### Results for elemental crystals: density and volume per atom

Calculations with PBE in the unnamed code were made for 15 elemental crystals, and the density and volume per atom obtained from them are listed below.

<table>
<tr><th>crystal</th><th>density (g/cm³)</th><th>volume per atom (Å³)</th></tr>
<tr><td>Cl (Fmmm)</td><td>1.49</td><td>39.52</td></tr>
<tr><td>S (P4/mmm)</td><td>2.10</td><td>25.30</td></tr>
<tr><td>O (Cmce)</td><td>2.11</td><td>12.58</td></tr>
<tr><td>B (Ia-3d)</td><td>2.31</td><td>7.78</td></tr>
<tr><td>B (R3m)</td><td>2.64</td><td>6.81</td></tr>
<tr><td>N (fcc)</td><td>3.06</td><td>7.60</td></tr>
<tr><td>Ba (Fmmm)</td><td>3.60</td><td>63.42</td></tr>
<tr><td>Y (P6/mmm)</td><td>4.43</td><td>33.33</td></tr>
<tr><td>Se (P-3m1)</td><td>5.12</td><td>25.62</td></tr>
<tr><td>Sb (R32)</td><td>5.87</td><td>34.43</td></tr>
<tr><td>Ge (Fd-3m)</td><td>5.96</td><td>20.24</td></tr>
<tr><td>V (P-3m1)</td><td>6.11</td><td>13.85</td></tr>
<tr><td>Te (I4_1/amd)</td><td>6.82</td><td>31.07</td></tr>
<tr><td>Co (fcc)</td><td>8.97</td><td>10.91</td></tr>
<tr><td>Pt (Immm)</td><td>20.48</td><td>15.82</td></tr>
</table>

The largest volume per atom in the table was that of Ba, 63.42 Å³, and the smallest was that of B (R3m), 6.81 Å³. No clear relation between the volume per atom and the density appeared in this table. Throughout, density followed from two quantities: the mean atomic mass, in u, and the volume per atom, in Å³. Their ratio, times 1.6605, gave the density in g/cm³.